A data brief on crystals with the rock-salt structure: band gap, density and volume per atom

The band gap, density and volume per atom shown for the following 11 crystals with the rock-salt structure were obtained by calculation, with LAK as the method and VASP 6.6.1 as the code.

| crystal | band gap (eV) | density (g/cm³) | volume per atom (Å³) |
|---|---|---|---|
| CsF | 6.0 | 4.652 | 27.11 |
| MgO | 5.9 | 3.605 | 9.28 |
| KCl | 5.8 | 2.047 | 30.24 |
| KI | 4.5 | 3.140 | 43.89 |
| CaO | 4.3 | 3.291 | 14.15 |
| CsI | 4.2 | 3.697 | 58.35 |
| BaS | 2.8 | 4.145 | 33.93 |
| AgCl | 1.8 | 5.197 | 22.90 |
| AgBr | 1.6 | 5.962 | 26.15 |
| InN | 0.5 | 8.203 | 13.04 |
| GeTe | 0.2 | 5.833 | 28.50 |

In most cases, a crystal whose density is higher has a smaller band gap. For CsF and CaO, the relation is reversed. The density of CsF is higher (4.652 g/cm³ against 3.291 g/cm³), but its band gap is larger (6.0 eV against 4.3 eV). The density is highest for InN and lowest for KCl, with values of 8.203 g/cm³ and 2.047 g/cm³.